Ruthenium-doped crystals: distance to the site's neighbours, change in volume per atom and substitution energy

I calculated the distance to the site's neighbours, change in volume per atom and substitution energy of 12 ruthenium-doped crystals with PBEsol in Quantum ESPRESSO 7.5, and the table below lists the results.

\begin{tabular}{lrrrrr}
\hline
crystal & crystal structure & defect & mean distance to neighbours (Å) & change in volume (\%) & substitution energy (eV) \\
\hline
Cu2O & Pn-3m & Ru-doped, cell of 24 atoms & 1.964 & 0.466 & 2.2 \\
MnAl6 & Cmcm & Ru-doped, cell of 28 atoms & 2.582 & 0.874 & -1.1 \\
FeCo2Si & Heusler & Ru-doped, cell of 32 atoms & 2.490 & 1.034 & 1.2 \\
MnBe2Co & Heusler & Ru-doped, cell of 32 atoms & 2.332 & 1.958 & 0.4 \\
Pd & fcc & Ru-doped, cell of 27 atoms & 2.716 & -0.288 & 0.7 \\
WN & WC type & Ru-doped, cell of 36 atoms & 2.336 & 0.359 & 0.2 \\
CoNiSi4 & R-3m & Ru-doped, cell of 24 atoms & 2.382 & 2.503 & 0.9 \\
RhBO3 & R-3c & Ru-doped, cell of 40 atoms & 2.021 & 0.165 & 0.1 \\
FeCo & CsCl type & Ru-doped, cell of 32 atoms & 2.480 & 1.122 & 0.7 \\
Fe7Co & Im-3m & Ru-doped, cell of 32 atoms & 2.468 & 0.977 & 0.6 \\
Zr2AuIrSn2 & R3m & Ru-doped, cell of 24 atoms & 2.702 & -0.015 & 1.4 \\
NbMnO4 & Cmmm & Ru-doped, cell of 36 atoms & 2.029 & -5.229 & 4.8 \\
\hline
\end{tabular}

- Ru-doped NbMnO4 has the highest substitution energy in the table (4.8 eV), and Ru-doped MnAl6 has the lowest substitution energy (−1.1 eV).
- I find no clear relation between the substitution energy and the change in volume per atom in this table.
- Averaged over the 3 crystals that contain oxygen, the substitution energy is 2.4 eV. For the rest it is 0.6 eV.

All defects are neutral, and the energies are for atoms exchanged with the pure elements.